**Calculated volume per atom, net spin moment per atom and density of crystals that contain molybdenum**

For 8 crystals that contain molybdenum, the volume per atom, net spin moment per atom and density were calculated with rev-vdW-DF2 using VASP 6.6.1, and the results are given below.

\begin{tabular}{lrrrr}
\hline
crystal & structure & volume per atom (Å³) & net moment per atom (μB) & density (g/cm³) \\
\hline
VMoTe3Se & P3m1 & 23.930 & 0.144 & 7.04 \\
ReMoSe4 & R3m & 20.372 & 0.074 & 8.12 \\
V2Mo2Se7S & P3m1 & 19.904 & 0.135 & 6.11 \\
VMoSe3S & P3m1 & 19.569 & 0.143 & 5.88 \\
NbReMo2S8 & P3m1 & 18.068 & 0.026 & 5.57 \\
VMo3SeS7 & P3m1 & 17.969 & 0.061 & 4.95 \\
VMo3S8 & P-6m2 & 17.653 & 0.060 & 4.67 \\
VMoO5 & P4/n & 13.378 & 0.097 & 4.02 \\
\hline
\end{tabular}

Crystals with a larger volume per atom mostly have a higher density as well. VMoTe3Se and ReMoSe4 go against this tendency. The volume per atom of VMoTe3Se is larger (23.930 Å³ against 20.372 Å³), yet its density is lower: 7.04 g/cm³ against 8.12 g/cm³. For any crystal, density equals mean atomic mass over volume per atom. A mass in u divided by a volume in Å³, times 1.6605, yields the density in g/cm³. Of the crystals, 5 contain selenium. Their mean volume per atom is 20.349 Å³, compared with 16.366 Å³ for the remainder. At 23.930 Å³, the volume per atom of VMoTe3Se is the largest in the table. The smallest is that of VMoO5, at 13.378 Å³.

Calculations of this kind do not show whether all of these crystals can be made. Some exist only on paper.